### Density of states near the Fermi level, volume per atom and formation energy of crystals that contain cobalt

The table below lists density of states near the Fermi level, volume per atom and formation energy for 10 crystals that contain cobalt, calculated with PBEsol in GPAW.

| crystal | structure | DOS within 0.2 eV of the Fermi level (states/eV per atom) | volume per atom (Å³) | formation energy (eV/atom) |
|---|---|---|---|---|
| LuCoCuP2 | I-4m2 | 0.30 | 13.50 | −0.84 |
| CoPtRuSi6 | P3m1 | 0.36 | 14.42 | −0.46 |
| Al5CoW2 | P4/mmm | 0.42 | 14.31 | −0.09 |
| Co2Pd2Si5Ge | P4mm | 0.54 | 13.02 | −0.25 |
| ZnCo2Ge | Heusler | 0.66 | 11.37 | −0.20 |
| CoCu3 | Pmmm | 0.84 | 11.18 | 0.13 |
| Fe2CoIr | Cmmm | 0.87 | 11.98 | 0.02 |
| Fe4Co5Ni | Cmmm | 0.98 | 10.94 | 0.03 |
| ScCoSn | Fmmm | 1.01 | 17.22 | −0.34 |
| CoCu2Pt | Pmmm | 1.11 | 12.28 | 0.07 |

Formation energy generally runs against volume per atom: crystals whose volume per atom is larger mostly have a lower formation energy. Al5CoW2 and Co2Pd2Si5Ge do not fit this pattern. Volume per atom is larger for Al5CoW2 (14.31 Å³ against 13.02 Å³), while its formation energy is higher (−0.09 eV/atom against −0.25 eV/atom). Values of volume per atom range from 10.94 Å³ for Fe4Co5Ni to 17.22 Å³ for ScCoSn.

The calculations do not establish that all listed crystals can be made. Some exist only on paper.